The table below lists the minimum direct gap, ionisation energy and electron affinity of 11 films that contain arsenic, all calculated with HSE06@PBE in GPAW 26.7.0. We did not relax the structures with the same method: that step had already been done with r2SCAN.

| crystal | crystal structure | film | minimum direct gap (eV) | ionisation energy (eV) | electron affinity (eV) |
|---|---|---|---|---|---|
| GaAs(10-10) | wurtzite | 3.4 Å | 2.637 | 5.72 | 3.26 |
| In4AsP3(010) | Cm | 4.2 Å | 2.619 | 5.92 | 3.30 |
| In2AsP(11-20) | R3m | 4.2 Å | 2.341 | 5.61 | 3.31 |
| AlGa4As5(010) | Cm | 4.0 Å | 2.479 | 5.72 | 3.39 |
| Ga5As2P3(100) | C2 | 17.5 Å | 1.752 | 5.09 | 3.41 |
| Al2AsP(110) | Pmn2_1 | 10.2 Å | 2.572 | 5.93 | 3.49 |
| Al2InAs3(11-20) | P3m1 | 8.2 Å | 2.114 | 5.61 | 3.75 |
| Ga5As3P2(100) | Imm2 | 7.9 Å | 1.754 | 5.51 | 3.75 |
| In3AsP2(11-20) | P3m1 | 8.4 Å | 1.701 | 5.50 | 3.80 |
| Al4SbAs3(010) | Cm | 10.3 Å | 1.602 | 5.53 | 4.21 |
| BAs(110) | zinc blende | 16.9 Å | 2.294 | 5.43 | 4.36 |

Of all the crystals in the table, Al2AsP(110) has the highest ionisation energy, 5.93 eV, and Ga5As2P3(100) the lowest, 5.09 eV. There is a tendency for the ionisation energy and the minimum direct gap to rise together: crystals with a higher ionisation energy usually have a larger minimum direct gap. Al4SbAs3(010) and BAs(110) go against the tendency. Although the ionisation energy of Al4SbAs3(010) is higher (5.53 eV versus 5.43 eV), its minimum direct gap is smaller than that of BAs(110) (1.602 eV versus 2.294 eV).